A table of Young's modulus and minimum direct gap for crystals of two elements

Listed below are 13 crystals of two elements with their Young's modulus and minimum direct gap, each worked out in Quantum ESPRESSO with rVV10.

| crystal | Young's modulus (GPa) | minimum direct gap (eV) |
|---|---|---|
| GeS2 (P4_2/nmc) | 47 | 0.9 |
| GaP (P6_3/mmc) | 47 | 0.9 |
| Li3Bi (Fm-3m) | 50 | 0.9 |
| Li3Sb (Fm-3m) | 59 | 2.2 |
| MoSe2 (R3m) | 77 | 1.4 |
| MoSe2 (P6_3/mmc) | 78 | 1.3 |
| MoS2 (P6_3/mmc) | 90 | 1.6 |
| BP (P-6m2) | 109 | 0.8 |
| AlN (P-6m2) | 124 | 2.0 |
| BN (P6_3/mmc) | 222 | 3.6 |
| BN (P-6m2) | 227 | 4.4 |
| BN (R3m) | 230 | 4.7 |
| BP (zinc blende) | 360 | 3.5 |

The 5 crystals that contain boron have a mean Young's modulus of 230 GPa. The others average 72 GPa. A higher Young's modulus mostly goes with a larger minimum direct gap here, although the trend is not strict.

Not every crystal fits, though. BP (P-6m2) has a higher Young's modulus than Li3Sb (109 GPa against 59 GPa), yet a smaller minimum direct gap (0.8 eV against 2.2 eV). BP (zinc blende) and BN (P-6m2) also go against the trend: BP (zinc blende) has the higher Young's modulus (360 GPa against 227 GPa), yet its minimum direct gap of 3.5 eV is smaller than the 4.4 eV of BN (P-6m2).